## Minimum direct gaps computed for crystals of three elements

The table below lists the minimum direct gaps of 10 crystals of three elements, calculated with PBE0 in PySCF 2.15.1. These calculations were performed on structures relaxed earlier with PBEsol. The mean atomic mass was obtained from the formula and not from the calculations.

```
crystal,structure,mean atomic mass (u),minimum direct gap (eV)
InCuSe2,I-42d,84.08,1.1
Zn2TeSe,R3m,84.33,1.9
ScIn3N4,P3m1,55.68,2.2
ZnCdSe2,P3m1,83.93,2.2
Li2CuSb,F-43m,49.80,2.3
YInN2,P3m1,57.94,2.4
Ca2BiI,P3m1,104.01,2.7
LiInO2,P6_3/mmc,38.44,3.9
ScBN2,P3m1,20.95,3.9
TiSiO4,F-43m,23.32,6.8
```

The minimum direct gap is largest for TiSiO4 (6.8 eV) and smallest for InCuSe2 (1.1 eV). For most of the crystals, a higher mean atomic mass goes together with a smaller minimum direct gap. An exception is Ca2BiI: its mean atomic mass (104.01 u) is higher than that of ScIn3N4 (55.68 u), yet its minimum direct gap (2.7 eV) is larger than that of ScIn3N4 (2.2 eV). Averaged over the 3 crystals that contain selenium, the minimum direct gap is 1.7 eV, and over the others 3.5 eV.